The table lists the density and mean nearest-neighbour distance of 10 crystals that contain lanthanum, calculated with MACE-MPA-0 in MACE 0.3.16. Unlike the other columns, the mean atomic mass is not calculated but taken from the formula.

| crystal | density (g/cm³) | mean nearest-neighbour distance (Å) | mean atomic mass (u) |
|---|---|---|---|
| La3ScAl2O9 (Cmmm) | 6.157 | 2.048 | 44 |
| LaScTe (P4/nmm) | 6.210 | 3.134 | 104 |
| LaHO (Fddd) | 5.018 | 2.367 | 52 |
| La2AlCoO6 (P4/mmm) | 6.742 | 2.071 | 46 |
| KLaTi2O6 (Fm-3m) | 5.079 | 2.125 | 37 |
| La2LuTaO7 (Cmmm) | 7.645 | 2.160 | 68 |
| LaZnAgAs2 (P3m1) | 6.668 | 2.703 | 92 |
| LaScAs2O8 (I-4m2) | 4.616 | 1.829 | 38 |
| La2AlFeO6 (C2/m) | 6.390 | 2.031 | 46 |
| Ca2LaIrO6 (R-3) | 5.863 | 2.107 | 51 |

In general, the mean atomic mass is higher where the mean nearest-neighbour distance is larger. The tendency does not hold for KLaTi2O6 and La2AlFeO6. Although KLaTi2O6 has a larger mean nearest-neighbour distance, 2.125 Å against 2.031 Å, its mean atomic mass of 37 u is lower than the 46 u of La2AlFeO6. The mean nearest-neighbour distance is almost equal for KLaTi2O6 and La2LuTaO7, at 2.125 Å and 2.160 Å. Their mean atomic masses differ clearly, at 37 u and 68 u. Among these crystals, the mean nearest-neighbour distance is largest for LaScTe (3.134 Å) and smallest for LaScAs2O8 (1.829 Å).